Calculated density, volume per atom and effective electron mass for crystals of space group C2/c

The table lists the density, volume per atom and effective electron mass of 9 crystals of space group C2/c, calculated with PBE in CP2K.

| crystal | density (g/cm³) | volume per atom (Å³) | electron mass (mₑ) |
|---|---|---|---|
| SnO2 | 4.9 | 17.18 | 0.289 |
| Al2Ge2O7 | 3.9 | 11.93 | 0.385 |
| GeO2 | 3.5 | 16.56 | 0.488 |
| AgSbS2 | 5.0 | 24.54 | 0.646 |
| K2CO3 | 2.3 | 16.48 | 0.603 |
| K2SiO3 | 2.3 | 18.87 | 0.542 |
| Li2ZrO3 | 4.1 | 10.44 | 0.750 |
| InCuSi2O6 | 3.7 | 14.87 | 0.789 |
| K2GeO3 | 2.8 | 19.96 | 0.524 |

The effective electron mass is largest for InCuSi2O6, at 0.789 mₑ, and smallest for SnO2, at 0.289 mₑ. In this table the effective electron mass and the volume per atom show no clear relation.